**Distance to the site's neighbours and density of states near the Fermi level in point defects in crystals that contain iridium, computed values**

This table holds the distance to the site's neighbours and density of states near the Fermi level of 7 point defects in crystals that contain iridium. The numbers come from r2SCAN calculations run in the unnamed plane-wave code.

| crystal | crystal structure | defect | mean distance to neighbours (Å) | DOS within 0.4 eV of the Fermi level (states/eV per atom) |
|---|---|---|---|---|
| TaIrO4 | Pmn2_1 | La-doped, cell of 24 atoms | 2.36 | 0.25 |
| LaIrGe3 | I4mm | 6.67% Ga | 2.61 | 0.29 |
| Ni2PtIrSi4 | Pm | Ag-doped, cell of 32 atoms | 2.67 | 0.27 |
| TiIr3 | Cu3Au type | V-doped, cell of 32 atoms | 2.70 | 0.67 |
| Ir3W | P6_3/mmc | Pt-doped, cell of 24 atoms | 2.75 | 0.57 |
| Ti3IrSi4 | Pm | 6.25% Bi | 2.90 | 0.53 |
| ThGaIr | P-62m | Ag-doped, cell of 27 atoms | 3.01 | 0.57 |

Crystals with a larger distance to the site's neighbours tend to have a higher density of states near the Fermi level as well. Compare Ti3IrSi4 with 6.25% Bi (distance to the site's neighbours 2.90 Å, density of states near the Fermi level 0.53 states/eV per atom) with V-doped TiIr3 (distance to the site's neighbours 2.70 Å, density of states near the Fermi level 0.67 states/eV per atom). Ti3IrSi4 with 6.25% Bi has the larger distance to the site's neighbours, yet the lower density of states near the Fermi level. The distance to the site's neighbours is largest for Ag-doped ThGaIr (3.01 Å) and smallest for La-doped TaIrO4 (2.36 Å).